A table of crystals with the rock-salt structure that contain bromine with their density and lattice parameter a

We calculated the density and lattice parameter a for 7 crystals with the rock-salt structure that contain bromine with PET-MAD-S 1.6 in UPET. The results are given in the table. Only the mean atomic mass was independent of the calculations, being fixed by the formula of each crystal.

| crystal | density (g/cm³) | mean atomic mass (u) | a (Å) |
|---|---|---|---|
| RbBr | 3.290 | 82.69 | 6.937 |
| TlBr | 6.344 | 142.14 | 6.677 |
| NaBr | 3.245 | 51.45 | 5.950 |
| AgBr | 6.408 | 93.89 | 5.795 |
| AuBr | 9.592 | 138.44 | 5.766 |
| LiBr | 3.526 | 43.42 | 5.469 |
| CuBr | 6.272 | 71.72 | 5.336 |

When the crystals were compared by mean atomic mass and by density, a higher mean atomic mass was mostly matched by a higher density. For RbBr compared with LiBr, the tendency was reversed. The mean atomic mass was 82.69 u against 43.42 u, while the density was 3.290 g/cm³ against 3.526 g/cm³, so RbBr had the higher mean atomic mass and still the lower density. The crystal RbBr was the less dense of the two, although its atoms were heavier than those of LiBr. The reason was that they took up more room: the volume per atom was 41.7 Å³ against 20.5 Å³. Since density is the mean atomic mass divided by the volume per atom, the extra volume more than offset the extra mass. Reading down the column, we found the highest density for AuBr (9.592 g/cm³) and the lowest density for NaBr (3.245 g/cm³). Along the series CuBr 6.272 g/cm³, AgBr 6.408 g/cm³, AuBr 9.592 g/cm³, where one element moved down its group, the density grew steadily.